This section reports the lattice parameter c and density of 6 crystals of space group P4/mmm that contain hydrogen. The values were computed at the PBEsol level using the unnamed plane-wave code. The mean atomic mass requires no calculation of the crystal. It is fixed by the composition.

\begin{tabular}{lrrr}
\hline
crystal & mean atomic mass (u) & c (Å) & density (g/cm³) \\
\hline
Cd2AsH & 75 & 3.7563 & 7.001 \\
Zn2AsH & 52 & 3.6044 & 6.172 \\
Ca2AsH & 39 & 3.8382 & 3.053 \\
Mg2AsH & 31 & 3.6174 & 3.214 \\
K2HF & 25 & 5.4078 & 2.052 \\
RbFeH4 & 24 & 5.6377 & 3.661 \\
\hline
\end{tabular}

The mean atomic mass and the lattice parameter c tend to move in opposite directions. The tendency does not hold for Cd2AsH and Zn2AsH. Of the two, Cd2AsH has the higher mean atomic mass, at 75 u compared with 52 u. Its lattice parameter c, however, is larger: 3.7563 Å compared with 3.6044 Å.